### Maximum gap near the Fermi level, substitution energy, change in volume per atom and distance to the site's neighbours across point defects in crystals that contain cadmium

What the table holds is the maximum gap near the Fermi level, substitution energy, change in volume per atom and distance to the site's neighbours of 9 point defects in crystals that contain cadmium, and every value comes from an r2SCAN calculation run in the unnamed plane-wave code.

| crystal | crystal structure | defect | max. gap near the Fermi level (eV) | substitution energy (eV) | change in volume (%) | mean distance to neighbours (Å) |
|---|---|---|---|---|---|---|
| CdSiN2 | Pna2_1 | O-doped, cell of 32 atoms | 1.640 | −1.3 | 1.05 | 1.739 |
| Zn2In2CdO6 | R3m | Al-doped, cell of 44 atoms | 0.912 | −3.8 | −0.81 | 1.811 |
| BeCdGe2P4 | I-4 | Ag-doped, cell of 40 atoms | 1.127 | 1.3 | −0.68 | 2.427 |
| CdSiP2 | I-42d | Au-doped, cell of 40 atoms | 1.137 | 1.1 | −0.84 | 2.456 |
| Zn2CdS3 | I-4m2 | As-doped, cell of 30 atoms | 1.243 | 2.5 | 0.86 | 2.507 |
| ZnCdAs4 | F222 | Ge-doped, cell of 24 atoms | 0.568 | 1.3 | 0.16 | 2.537 |
| Cd2Si2As3P | C2 | Se-doped, cell of 32 atoms | 1.050 | 0.8 | 1.61 | 2.602 |
| MgZnCd2TeS3 | Pm | In-doped, cell of 32 atoms | 1.370 | 1.3 | 1.15 | 2.689 |
| MgCd5S6 | P3m1 | Te-doped, cell of 36 atoms | 1.534 | 0.8 | 1.89 | 2.779 |

Broadly, crystals with a larger change in volume per atom also have a larger distance to the site's neighbours, though not every pair follows this. Take O-doped CdSiN2 and Au-doped CdSiP2, though. The change in volume per atom of O-doped CdSiN2 is larger, 1.05 % to −0.84 %, but its distance to the site's neighbours, at 1.739 Å, is smaller than the 2.456 Å of Au-doped CdSiP2. Of all the crystals here, Te-doped MgCd5S6 gives the largest change in volume per atom, 1.89 %, and Au-doped CdSiP2 the smallest change in volume per atom, −0.84 %. The 3 crystals that contain sulfur have a mean change in volume per atom of 1.30 %, and the rest a mean of 0.08 %.

Energies of the defects are for atoms exchanged with the pure elements, and the defects are neutral.